# Calculation results for crystals of space group P6_3mc that contain nitrogen, band gap and mean nearest-neighbour distance

Calculations with PBEsol in the unnamed code gave the band gap and mean nearest-neighbour distance of 8 crystals of space group P6_3mc that contain nitrogen. These values are collected in the table. With PBEsol, calculated band gaps tend to be too small.

| crystal | band gap (eV) | mean nearest-neighbour distance (Å) |
|---|---|---|
| WMo3N4 | 0.000 | 2.1355 |
| MoN | 0.000 | 2.1331 |
| Ga3InN4 | 1.122 | 1.9743 |
| Al2InN3 | 1.279 | 1.9238 |
| GaAl3N4 | 3.475 | 1.8983 |
| CuSiSN | 0.000 | 1.7580 |
| Al2BN3 | 4.231 | 1.7191 |
| CuCSN | 1.866 | 1.4682 |

Of the crystals listed, 3 contain aluminium. Their band gap averages 2.995 eV, against 0.598 eV for the others. Crystals with a larger band gap mostly have a smaller mean nearest-neighbour distance. Ga3InN4 and CuSiSN break the tendency. With 1.122 eV, the band gap of Ga3InN4 is larger than the 0.000 eV of CuSiSN. Its mean nearest-neighbour distance, 1.9743 Å, is larger than the 1.7580 Å of CuSiSN.